None of the numbers below were measured. The mean nearest-neighbour distance and density of these 9 crystals that contain hafnium were calculated with PET-MAD-S 1.6+D3(BJ) in UPET. Mean atomic masses need no calculations of this kind, since the formula fixes them.

| crystal | structure | mean nearest-neighbour distance (Å) | density (g/cm³) | mean atomic mass (u) |
|---|---|---|---|---|
| HfSi3O8 | Fmm2 | 1.6326 | 2.677 | 32.56 |
| ZrHf2Se2S4 | P3m1 | 2.5764 | 5.813 | 81.60 |
| Zr2HfTiO8 | Cmm2 | 2.0174 | 6.157 | 44.73 |
| ZrHf3Se8 | C2/m | 2.6654 | 6.918 | 104.87 |
| Hf5Se8S2 | P3m1 | 2.6310 | 7.175 | 105.89 |
| ZrHfO4 | P-4m2 | 2.0631 | 8.316 | 55.62 |
| HfO2 | I4_1/amd | 2.0579 | 8.341 | 70.16 |
| Hf3GeO8 | C2/m | 1.9680 | 8.775 | 61.34 |
| HfO2 | Pa-3 | 2.1014 | 10.251 | 70.16 |

ZrHf3Se8 has the largest mean nearest-neighbour distance in the table, at 2.6654 Å, and HfSi3O8 the smallest, at 1.6326 Å. A larger mean nearest-neighbour distance mostly comes with a higher mean atomic mass. Zr2HfTiO8 and Hf3GeO8 go against this trend. Zr2HfTiO8 has the larger mean nearest-neighbour distance (2.0174 Å against 1.9680 Å), yet its mean atomic mass is lower, at 44.73 u against 61.34 u.